Ionisation energy and surface energy of 10 films that contain zinc, from PBE+D3 calculations in SIESTA 5.4.2.

\begin{tabular}{lrrrr}
\hline
crystal & crystal structure & film & ionisation energy (eV) & surface energy (J/m²) \\
\hline
ZnCdTeSe(11-20) & R3m & 4.3 Å & 5.590 & 0.4 \\
MgZnSe2(11-20) & R3m & 6.2 Å & 5.686 & 0.7 \\
Mg2Zn3Te5(010) & R3m & 4.4 Å & 5.647 & 0.4 \\
ZnO(10-10) & wurtzite & 11.2 Å & 5.895 & 1.4 \\
ZnTe(10-10) & wurtzite & 11.3 Å & 5.216 & 0.4 \\
MgZn3CdSe5(11-20) & R3m & 4.1 Å & 5.936 & 0.5 \\
MgZnTe2(11-20) & P3m1 & 8.8 Å & 5.577 & 0.4 \\
ZnSe(110) & zinc blende & 8.0 Å & 5.856 & 0.6 \\
ZnSnO3(100) & C2/m & 6.3 Å & 6.160 & 0.9 \\
ZnHg2Te3(010) & Imm2 & 6.9 Å & 4.859 & 0.4 \\
\hline
\end{tabular}

- Averaged over the 5 crystals that contain tellurium, surface energy is 0.4 J/m². The remaining crystals average 0.8 J/m².
- On the whole, the higher the surface energy, the higher the ionisation energy.
- For MgZnSe2(11-20) the surface energy is higher than for MgZn3CdSe5(11-20) (0.7 J/m², 0.5 J/m²), but the ionisation energy is lower (5.686 eV, 5.936 eV).